Calculated distance to the site's neighbours, change in volume per atom and density of states near the Fermi level for point defects in crystals that contain titanium

Table lists 16 point defects in crystals that contain titanium with distance to the site's neighbours, change in volume per atom and density of states near the Fermi level, calculated with PBE in the unnamed code.

| crystal | crystal structure | defect | mean distance to neighbours (Å) | change in volume (%) | DOS within 0.4 eV of the Fermi level (states/eV per atom) |
|---|---|---|---|---|---|
| ZrTi3N4 | Cmmm | V-doped, cell of 32 atoms | 2.15 | −1.918 | 0.43 |
| Ca3TiBi2C | P-6m2 | S-doped, cell of 28 atoms | 3.37 | −1.528 | 0.67 |
| TiTaAlC | P-3m1 | Si-doped, cell of 32 atoms | 2.95 | −0.856 | 0.33 |
| Hf3TiN4 | C2/m | Mo-doped, +1.5% biaxial strain in the (010) plane, cell of 32 atoms | 2.29 | −0.420 | 0.38 |
| Hf5TiN6 | P-3m1 | Ta-doped, cell of 48 atoms | 2.24 | −0.405 | 0.33 |
| TiTa3C4 | Pmmm | Nb-doped, cell of 32 atoms | 2.25 | 0.026 | 0.31 |
| TiNbCo4 | F-43m | Ni-doped, cell of 24 atoms | 2.38 | 0.130 | 1.51 |
| HfTiSi4 | Amm2 | Zr-doped, cell of 54 atoms | 2.79 | 0.153 | 0.28 |
| Ti3Ir | Pm-3n | Pt-doped, cell of 32 atoms | 2.82 | 0.224 | 1.31 |
| TiTaO4 | I4_1md | Mn-doped, cell of 36 atoms | 2.13 | 0.436 | 0.35 |
| TiAl2CoPt2 | Amm2 | Ta-doped, cell of 36 atoms | 2.79 | 0.541 | 0.68 |
| TiNbInC | P-6m2 | B-doped, cell of 32 atoms | 2.20 | 0.778 | 0.40 |
| Ti3WC4 | R-3m | Zr-doped, cell of 32 atoms | 2.25 | 1.790 | 0.29 |
| Zr4HfTiN6 | Cm | 5.56% Se | 2.48 | 3.947 | 0.33 |
| TiMnP2 | P-3m1 | 25% Se | 2.59 | 5.027 | 0.70 |
| TiSi2 | Fddd | 25% Sb, +2.4% biaxial strain in the (001) plane | 2.77 | 5.411 | 0.39 |

The highest density of states near the Fermi level belongs to Ni-doped TiNbCo4 (1.51 states/eV per atom) and the lowest to Zr-doped HfTiSi4 (0.28 states/eV per atom). The table gives no clear link between density of states near the Fermi level and distance to the site's neighbours.